In the table below, 8 crystals of two elements are listed together with their Young's modulus and band gap, which were calculated with rVV10 using Quantum ESPRESSO.

```
crystal    structure  Young's modulus (GPa)  band gap (eV)
CdS      zinc blende                  42.85           0.80
LaIn       CsCl type                  54.36           0.00
MoSe2            R3m                  77.12           0.78
MoSe2       P6_3/mmc                  78.17           0.77
BP             P-6m2                 108.56           0.71
ZrSi       rock salt                 121.65           0.00
ZrAs       rock salt                 143.77           0.00
ZrN        rock salt                 354.37           0.00
```

For the 3 crystals that contain zirconium, the mean band gap is 0.00 eV. For the remaining crystals it is 0.61 eV. A higher Young's modulus tends to go with a smaller band gap in this table. BP and LaIn run against this tendency. Although BP has the higher Young's modulus (108.56 GPa, compared with 54.36 GPa for LaIn), its band gap of 0.71 eV is larger than the 0.00 eV of LaIn.